### Calculated band gap, shear modulus and Poisson's ratio for crystals that contain lithium

The table lists band gap, shear modulus and Poisson's ratio for 13 crystals that contain lithium, all calculated with PBEsol in VASP 6.6.1. With PBEsol, calculated band gaps tend to come out smaller than measured values.

| crystal | band gap (eV) | shear modulus (GPa) | Poisson's ratio |
|---|---|---|---|
| Li3HF2 (C2/c) | 6.126 | 48.8 | 0.18 |
| LiPt (WC type) | 0.000 | 57.3 | 0.31 |
| Li2InAg (Heusler) | 0.000 | 20.8 | 0.30 |
| Li4Mg4BiAs3 (P-43m) | 0.585 | 32.5 | 0.21 |
| Li9Bi2Sb (Immm) | 0.480 | 24.7 | 0.19 |
| LiBr (NiAs type) | 4.973 | 17.5 | 0.25 |
| CsRbLiInCl6 (F-43m) | 2.907 | 13.3 | 0.27 |
| LiSbSe2 (R-3m) | 0.515 | 26.5 | 0.25 |
| Na2LiF3 (Immm) | 6.635 | 33.9 | 0.24 |
| Li2ClF (P4/mmm) | 6.391 | 29.8 | 0.23 |
| Li2ZnIr (F-43m) | 0.000 | 34.3 | 0.34 |
| Na7LiS4 (P-43m) | 2.537 | 17.0 | 0.27 |
| LiGaS2 (P-3m1) | 1.379 | 31.8 | 0.27 |

Looking down the shear modulus column, the values run from 13.3 GPa for CsRbLiInCl6 to 57.3 GPa for LiPt. No clear relation between shear modulus and band gap shows up in this table. Although Na2LiF3 and Li2ZnIr hardly differ in shear modulus (33.9 GPa versus 34.3 GPa), their band gap values, 6.635 eV and 0.000 eV, are clearly different.